## Crystals of space group P-6m2 compared by density of states near the Fermi level and volume per atom

Listed here are 10 crystals of space group P-6m2 with their density of states near the Fermi level and volume per atom, all calculated at the rVV10 level using the unnamed plane-wave code.

```
crystal     DOS within 0.2 eV of the Fermi level (states/eV per atom)  volume per atom (Å³)
NbSbTe4                                                           0.9                30.956
MoSnTe4                                                           0.4                29.530
NbSbSe4                                                           0.8                25.128
TaCoTe2Se2                                                        0.8                23.531
NbSbS4                                                            0.7                21.818
FeSbSe2S2                                                         0.6                21.815
MoPBr                                                             1.1                19.697
TaWS4                                                             0.4                19.309
WBrN                                                              0.8                15.446
Al2B2SbN3                                                         0.5                14.623
```

We see no obvious link between volume per atom and density of states near the Fermi level in this set. The series NbSbS4 0.7 states/eV per atom, NbSbSe4 0.8 states/eV per atom, NbSbTe4 0.9 states/eV per atom changes one element down a group, and the density of states near the Fermi level increases each time.